# Crystals that contain aluminium: Fermi velocity and Young's modulus

Below are Fermi velocity and Young's modulus of 11 crystals that contain aluminium. All values were calculated with r2SCAN+rVV10 using VASP.

```
crystal     structure  mean Fermi velocity (×10⁵ m/s)  Young's modulus (GPa)
Lu2MgAl       Heusler                            4.94                    105
Al2AuPd       Heusler                           13.18                    116
AlRu2W        Heusler                            2.51                    120
Al2Ru    antifluorite                            8.25                    122
Al2Cu    antifluorite                           11.87                    161
Al3Ir            Pmm2                            5.04                    165
Al3Ir      Cu3Au type                            9.89                    199
TiAlRu2       Heusler                            3.45                    270
AlRh        CsCl type                            6.14                    280
AlIr        CsCl type                            5.08                    296
AlRu        CsCl type                            5.84                    308
```

The Young's modulus is highest for AlRu at 308 GPa and lowest for Lu2MgAl at 105 GPa. Sorting by Fermi velocity gives no recognizable pattern in Young's modulus. A pair close in Fermi velocity is Al3Ir (Pmm2) and AlIr (5.04 ×10⁵ m/s, 5.08 ×10⁵ m/s). Their Young's moduli are 165 GPa and 296 GPa.